# Calculated values of volume per atom, effective electron mass and band gap across crystals of space group Pmm2 that contain oxygen

This table collects the calculated volume per atom, effective electron mass and band gap of 16 crystals of space group Pmm2 that contain oxygen. VASP 6.6.1 serves for all calculations, which use PBEsol.

```
crystal         volume per atom (Å³)  electron mass (mₑ)  band gap (eV)
Ba2TiPbO6                      14.27                0.30           0.40
Na2CdSiO4                      10.90                0.27           0.65
Sc2NbPb4BiO12                  14.04                0.57           0.79
SrMgHfPbO6                     14.54                0.45           1.33
ZrHfGe2O6                      13.62                0.55           1.39
CaZnSO                         16.89                0.34           1.82
KNaNb2O6                       12.58                0.46           1.95
Hf3Si2GeSn2O16                 10.81                0.35           2.18
Mg2ScTaO6                      14.65                0.49           2.52
Ca2ZrTiO6                      13.04                0.85           2.73
SrZr2SnO6                      14.24                0.79           2.83
ZrHfSn2O8                      20.44                0.88           2.89
NaZr2BiO6                      14.12                0.50           3.09
SrCaZr2O6                      14.13                0.63           3.32
NaLaHf2O6                      13.50                0.72           3.67
SrCaHf2O6                      13.68                0.74           3.84
```

The effective electron mass ranges from 0.27 mₑ for Na2CdSiO4 to 0.88 mₑ for ZrHfSn2O8. The effective electron mass and the band gap follow a common trend: where the effective electron mass is larger, the band gap is usually larger too. Compared with Hf3Si2GeSn2O16, Sc2NbPb4BiO12 has a larger effective electron mass (0.57 mₑ against 0.35 mₑ), yet a smaller band gap (0.79 eV against 2.18 eV), contrary to the trend. Another exception involves SrCaZr2O6 and Ca2ZrTiO6. Here Ca2ZrTiO6 shows the larger effective electron mass, 0.85 mₑ against 0.63 mₑ, and nevertheless a smaller band gap, 2.73 eV against 3.32 eV for SrCaZr2O6. Averaged over the 6 crystals that contain zirconium, the effective electron mass is 0.70 mₑ. The other crystals give a mean of 0.47 mₑ.